# Results for crystals of three elements: Young's modulus and bulk modulus

For 9 crystals of three elements, the table shows the Young's modulus and bulk modulus. These were obtained from GFN1-xTB calculations in tblite.

\begin{tabular}{lrr}
\hline
crystal & Young's modulus (GPa) & bulk modulus (GPa) \\
\hline
CuAgCl2 (R3m) & 21.5 & 49 \\
Si2Ge3Sn3 (Cm) & 67.6 & 66 \\
In4P3N (P-43m) & 66.0 & 67 \\
Al6As5P (Cm) & 76.8 & 68 \\
Si2GeSn (Fmm2) & 60.3 & 72 \\
Si5Ge6Sn (C2) & 93.7 & 76 \\
Si5Ge2Sn (Amm2) & 87.4 & 78 \\
Co3PdSi4 (Pm) & 173.0 & 162 \\
TiVC2 (Imma) & 321.6 & 247 \\
\hline
\end{tabular}

Crystals with a higher Young's modulus mostly have a higher bulk modulus as well. There are exceptions. The tendency fails for Si2Ge3Sn3 and Si2GeSn. Of the two, Si2Ge3Sn3 has the higher Young's modulus, with 67.6 GPa against 60.3 GPa. But the bulk modulus of Si2Ge3Sn3 is lower: 66 GPa against 72 GPa. The Young's modulus ranges from 21.5 GPa for CuAgCl2 to 321.6 GPa for TiVC2.